## Lattice thermal conductivity at 300 K and formation energy across crystals that contain selenium

For 15 crystals that contain selenium, I give the lattice thermal conductivity at 300 K and formation energy below. These are calculated values, obtained with PET-MAD-S 1.6 as implemented in UPET. The column for mean atomic mass is derived from each formula, not computed.

```json
[
  {"crystal": "MgPbSe2", "structure": "R-3m", "lattice thermal conductivity at 300 K (W/(m K))": 1.5, "mean atomic mass (u)": 97.4, "formation energy (eV/atom)": -1.044},
  {"crystal": "SrSe", "structure": "rock salt", "lattice thermal conductivity at 300 K (W/(m K))": 15.9, "mean atomic mass (u)": 83.3, "formation energy (eV/atom)": -2.397},
  {"crystal": "ZnGaAgSe3", "structure": "Cm", "lattice thermal conductivity at 300 K (W/(m K))": 2.4, "mean atomic mass (u)": 80.0, "formation energy (eV/atom)": -0.630},
  {"crystal": "Cd6SeS5", "structure": "P3m1", "lattice thermal conductivity at 300 K (W/(m K))": 5.6, "mean atomic mass (u)": 76.1, "formation energy (eV/atom)": -0.814},
  {"crystal": "Cu2AgPSe4", "structure": "I-42m", "lattice thermal conductivity at 300 K (W/(m K))": 0.9, "mean atomic mass (u)": 72.7, "formation energy (eV/atom)": -0.203},
  {"crystal": "Zn3Cd3Se2S4", "structure": "P3m1", "lattice thermal conductivity at 300 K (W/(m K))": 7.0, "mean atomic mass (u)": 68.3, "formation energy (eV/atom)": -0.852},
  {"crystal": "Sr3SeS2", "structure": "P-3m1", "lattice thermal conductivity at 300 K (W/(m K))": 6.5, "mean atomic mass (u)": 67.7, "formation energy (eV/atom)": -2.469},
  {"crystal": "MgCd2SeS2", "structure": "I-4m2", "lattice thermal conductivity at 300 K (W/(m K))": 7.3, "mean atomic mass (u)": 65.4, "formation energy (eV/atom)": -1.083},
  {"crystal": "MgCdSeS", "structure": "Pmm2", "lattice thermal conductivity at 300 K (W/(m K))": 9.6, "mean atomic mass (u)": 61.9, "formation energy (eV/atom)": -1.181},
  {"crystal": "CaSe", "structure": "rock salt", "lattice thermal conductivity at 300 K (W/(m K))": 14.7, "mean atomic mass (u)": 59.5, "formation energy (eV/atom)": -2.325},
  {"crystal": "CuPSe", "structure": "Pnma", "lattice thermal conductivity at 300 K (W/(m K))": 7.1, "mean atomic mass (u)": 57.8, "formation energy (eV/atom)": -0.199},
  {"crystal": "Zn6SeS5", "structure": "P3m1", "lattice thermal conductivity at 300 K (W/(m K))": 18.0, "mean atomic mass (u)": 52.6, "formation energy (eV/atom)": -0.991},
  {"crystal": "MgSe", "structure": "zinc blende", "lattice thermal conductivity at 300 K (W/(m K))": 26.6, "mean atomic mass (u)": 51.6, "formation energy (eV/atom)": -1.473},
  {"crystal": "MgBeSe2", "structure": "P3m1", "lattice thermal conductivity at 300 K (W/(m K))": 17.1, "mean atomic mass (u)": 47.8, "formation energy (eV/atom)": -1.100},
  {"crystal": "Mg3SeS2", "structure": "I-4m2", "lattice thermal conductivity at 300 K (W/(m K))": 18.4, "mean atomic mass (u)": 36.0, "formation energy (eV/atom)": -1.603}
]
```

I find the highest lattice thermal conductivity at 300 K for MgSe (26.6 W/(m K)) and the lowest for Cu2AgPSe4 (0.9 W/(m K)). Crystals with a higher lattice thermal conductivity at 300 K mostly have a lower mean atomic mass, though not in every case. SrSe and Sr3SeS2 do not fit the tendency. With 15.9 W/(m K) against 6.5 W/(m K), SrSe has the higher lattice thermal conductivity at 300 K, while its mean atomic mass of 83.3 u is higher than the 67.7 u of Sr3SeS2.